Films that contain indium: work function and density of states near the Fermi level

With VASP 6.6.1, the work function and density of states near the Fermi level were computed at the r2SCAN level for 10 films that contain indium, which are collected in the following table. These calculations were performed on structures that had already been relaxed at the PBE level.

```
crystal         crystal structure                     film  work function (eV)  DOS within 0.2 eV of the Fermi level (states/eV per atom)
In4Au3Sn8(001)                  –  10 Å, In at the surface               3.939                                                        0.4
InAg(11-20)               WC type                    6.5 Å               4.131                                                        0.4
Ga2InAu2(0001)           P6_3/mmc                    6.6 Å               4.178                                                        0.4
InAg3(100)                   C2/m                   15.1 Å               4.252                                                        0.3
In4CoAu(11-20)               R-3m                    9.1 Å               4.309                                                        0.6
Ga2InAg3(100)                   –   7 Å, Ga at the surface               4.408                                                        0.3
InAu(110)                  P4/mmm                    8.0 Å               4.447                                                        0.3
In2Ni3Sb2(001)               C2/m                   10.3 Å               4.555                                                        0.6
AlIn2P3(10-10)              P-3m1                   13.2 Å               4.698                                                        0.2
GaIn2Te3(100)                Immm                    8.7 Å               4.735                                                        0.4
```

Among the listed crystals, the work function of GaIn2Te3(100) is largest and that of In4Au3Sn8(001) is smallest, with 4.735 eV and 3.939 eV respectively. Within this set of crystals, the density of states near the Fermi level cannot be inferred from the work function, since no clear connection between the two is present. Of the crystals listed, 4 contain gold. Their mean work function is 4.218 eV, against 4.463 eV for the remaining entries.